Sheets that contain sulfur: ionisation energy and electron affinity

Listed below are 7 sheets that contain sulfur together with their ionisation energy and electron affinity, as obtained from calculations with rev-vdW-DF2 in CP2K.

```
crystal                   form  ionisation energy (eV)  electron affinity (eV)
PbS               single layer                     4.6                    2.82
GeS                   3 layers                     5.1                    3.72
WS2      turned 180°, S over S                     5.6                    3.98
GeSnS4                2 layers                     5.7                    4.75
SnSeS             single layer                     6.3                    5.57
TiS2                  4 layers                     6.4                    6.32
Hf3SeS5           single layer                     6.5                    5.29
```

As a rule, though not without exceptions, a larger electron affinity is accompanied by a higher ionisation energy. A counterexample is provided by SnSeS and Hf3SeS5. The former has the larger electron affinity, 5.57 eV as opposed to 5.29 eV, but the lower ionisation energy, 6.3 eV as opposed to 6.5 eV. The highest ionisation energy in the table belongs to Hf3SeS5 (6.5 eV), whereas the lowest ionisation energy is found for PbS (4.6 eV).